**Calculated volume per atom and Poisson's ratio for crystals of two elements**

The following table gives the volume per atom and Poisson's ratio of 14 crystals of two elements. The values are results of rVV10 calculations carried out in VASP 6.6.1.

```json
[
  {"crystal": "BP", "structure": "P6_3/mmc", "volume per atom (Å³)": 16.5, "Poisson's ratio": 0.2322},
  {"crystal": "ZrTe2", "structure": "CdI2 type", "volume per atom (Å³)": 31.6, "Poisson's ratio": 0.2348},
  {"crystal": "MoSe2", "structure": "R3m", "volume per atom (Å³)": 21.4, "Poisson's ratio": 0.2482},
  {"crystal": "PbSe", "structure": "I4/mmm", "volume per atom (Å³)": 30.6, "Poisson's ratio": 0.2640},
  {"crystal": "GeSe", "structure": "NiAs type", "volume per atom (Å³)": 24.2, "Poisson's ratio": 0.2667},
  {"crystal": "GeSe", "structure": "Pnma", "volume per atom (Å³)": 25.0, "Poisson's ratio": 0.2753},
  {"crystal": "SnSe", "structure": "Pnma", "volume per atom (Å³)": 29.0, "Poisson's ratio": 0.2768},
  {"crystal": "VCl2", "structure": "C2/m", "volume per atom (Å³)": 21.0, "Poisson's ratio": 0.2796},
  {"crystal": "ThN", "structure": "rock salt", "volume per atom (Å³)": 17.8, "Poisson's ratio": 0.2850},
  {"crystal": "SnTe", "structure": "Pnma", "volume per atom (Å³)": 34.3, "Poisson's ratio": 0.2961},
  {"crystal": "SnCl2", "structure": "CdI2 type", "volume per atom (Å³)": 29.8, "Poisson's ratio": 0.3204},
  {"crystal": "CoCl2", "structure": "R-3m", "volume per atom (Å³)": 20.7, "Poisson's ratio": 0.3391},
  {"crystal": "ZrTe2", "structure": "Pa-3", "volume per atom (Å³)": 31.4, "Poisson's ratio": 0.3393},
  {"crystal": "PdSe2", "structure": "Pa-3", "volume per atom (Å³)": 21.3, "Poisson's ratio": 0.4014}
]
```

PdSe2 shows the highest Poisson's ratio in the table (0.4014), BP the lowest (0.2322). Between volume per atom and Poisson's ratio the table reveals no consistent trend. Similar values of volume per atom need not imply similar values of Poisson's ratio: VCl2 and PdSe2 have 21.0 Å³ and 21.3 Å³, but 0.2796 and 0.4014.